Calculated maximum atomic spin moment and gap between filled and empty levels for point defects in crystals that contain silicon

The maximum atomic spin moment and gap between filled and empty levels tabulated here were calculated for 14 point defects in crystals that contain silicon. The calculations used HSE06 and were run in the unnamed code.

| crystal | crystal structure | defect | max. spin moment of an atom (μB) | gap between filled and empty levels (eV) |
|---|---|---|---|---|
| MgSiO3 | C2/c | Bi-doped, cell of 40 atoms | 0.2 | 1.56 |
| Si2N2O | Cmc2_1 | Co-doped, cell of 40 atoms | 3.1 | 1.93 |
| BaSi2 | Pnma | 6.25% Cl | 0.1 | 0.52 |
| ZrSiO4 | I4_1/amd | C-doped, cell of 36 atoms | 0.9 | 2.72 |
| CdSiSnO5 | C2/c | Si vacancy, cell of 47 atoms | 0.4 | 0.87 |
| ScSiSe3 | – | Tl-doped, sheet, cell of 40 atoms | 0.2 | 1.04 |
| Cu2HgSiTe4 | I-42m | Bi-doped, cell of 40 atoms | 0.3 | 0.56 |
| SiC | P6_3mc | Re-doped, cell of 32 atoms | 0.6 | 0.00 |
| Y2Si2O7 | C2/m | Fe-doped, cell of 33 atoms | 3.2 | 2.18 |
| Si3N4 | P6_3/m | Rh-doped, cell of 42 atoms | 0.4 | 1.71 |
| SiN2 | Pa-3 | Cl-doped, cell of 48 atoms | 0.3 | 1.06 |
| In2Si2O7 | Fd-3m | Ga-doped, cell of 44 atoms | 0.2 | 0.00 |
| SiO2 | P4_12_12 | 3.12% C | 1.0 | 4.03 |
| Lu2Si2O7 | P4_12_12 | Si vacancy, cell of 43 atoms | 0.8 | 3.10 |

Splitting the table, the 8 entries that contain oxygen average 2.05 eV in gap between filled and empty levels, compared with 0.82 eV for the others. On balance, a larger maximum atomic spin moment goes with a larger gap between filled and empty levels in this set. Re-doped SiC and Bi-doped MgSiO3 illustrate an exception: the maximum atomic spin moment of Re-doped SiC (0.6 μB) is larger than that of Bi-doped MgSiO3 (0.2 μB), but the gap between filled and empty levels of Re-doped SiC (0.00 eV) is smaller than that of Bi-doped MgSiO3 (1.56 eV).